The following table collects substitution energy and change in volume per atom for 11 germanium-doped crystals. These are calculated values, obtained with MACE-MPA-0 using MACE 0.3.16.

\begin{tabular}{lrrrr}
\hline
crystal & crystal structure & defect & substitution energy (eV) & change in volume (\%) \\
\hline
La2O3 & P-3m1 & Ge-doped, cell of 30 atoms & 6.973 & 4.8 \\
Cs2AlAgCl6 & Fm-3m & Ge-doped, cell of 40 atoms & 2.466 & 2.8 \\
Al2Ga2SiO8 & Cm & Ge-doped, cell of 26 atoms & 4.360 & 1.6 \\
LiAl4Cu3O8 & C2 & Ge-doped, cell of 32 atoms & 4.379 & 1.4 \\
Co3NiSi8 & Pm-3m & Ge-doped, cell of 24 atoms & 0.634 & 1.1 \\
Al4Sb3P & Pmm2 & Ge-doped, +2\% biaxial strain in the (001) plane, cell of 32 atoms & 1.177 & 1.0 \\
Al3Pt2 & P-3m1 & Ge-doped, cell of 30 atoms & 1.177 & 0.2 \\
Sc4GaN5 & R-3m & Ge-doped, cell of 40 atoms & 0.999 & -0.1 \\
TaNb3Al12 & P2/m & Ge-doped, cell of 32 atoms & 0.392 & -0.1 \\
AlP & wurtzite & Ge-doped, cell of 36 atoms & 1.513 & -0.2 \\
GaN & zinc blende & Ge-doped, cell of 32 atoms & 0.991 & -0.2 \\
\hline
\end{tabular}

The substitution energy ranges from 0.392 eV for Ge-doped TaNb3Al12 to 6.973 eV for Ge-doped La2O3. There is a tendency in the table for the change in volume per atom to be larger where the substitution energy is higher. An exception is Ge-doped AlP. Its substitution energy (1.513 eV) is higher than that of Ge-doped Co3NiSi8 (0.634 eV), while its change in volume per atom (-0.2 %) is smaller than that of Ge-doped Co3NiSi8 (1.1 %). Among the crystals, 3 contain oxygen. Their mean substitution energy is 5.237 eV, against 1.169 eV for the other crystals.